Maximum shift of a host atom, outward shift of the neighbours and maximum gap near the Fermi level computed for point defects in crystals that contain cadmium

This file covers 8 point defects in crystals that contain cadmium. Their maximum shift of a host atom, outward shift of the neighbours and maximum gap near the Fermi level are results of calculations with PBE+D3(BJ) in CP2K, not measured values.

```
crystal     crystal structure                                                                                        defect  max. shift of a host atom (Å)  mean outward shift of neighbours (Å)  max. gap near the Fermi level (eV)
Cd2P2O7                  C2/m                                                     O vacancy (site 1 of 3), cell of 32 atoms                            0.3                                −0.228                               2.539
ZnCdSe2                   R3m  Se vacancy (next to 3 Cd and 1 Zn), +2% biaxial strain in the (0001) plane, cell of 27 atoms                            0.7                                −0.367                               1.358
Li2CdSiO4                C2/m            O vacancy (5-fold site), −2.4% biaxial strain in the (001) plane, cell of 23 atoms                            0.8                                 0.070                               1.291
ZnCd3S4                    Cm                                                           Cd-on-Zn antisite, cell of 32 atoms                            0.2                                 0.168                               1.202
Mg2ZnCdO4              P4/mmm                                                                  Mg vacancy, cell of 31 atoms                            0.2                                 0.180                               0.748
In2CdO4                spinel                                                                  Cd vacancy, cell of 27 atoms                            0.1                                 0.103                               0.697
In2CdTe4                  I-4                                                           In-on-Cd antisite, cell of 35 atoms                            0.0                                 0.012                               0.659
ZnCd2HgTe4                I-4                                             Hg-on-Cd antisite (site 1 of 2), cell of 40 atoms                            0.0                                 0.016                               0.284
```

A larger maximum shift of a host atom goes, for most of the crystals, with a larger maximum gap near the Fermi level. One case that departs from this is the O vacancy in Li2CdSiO4, whose maximum shift of a host atom of 0.8 Å exceeds the 0.3 Å of the O vacancy in Cd2P2O7, while its maximum gap near the Fermi level of 1.291 eV is smaller than the 2.539 eV of the O vacancy in Cd2P2O7. Of the crystals listed, the O vacancy in Cd2P2O7 has the largest maximum gap near the Fermi level (2.539 eV) and the Hg-on-Cd antisite in ZnCd2HgTe4 the smallest (0.284 eV).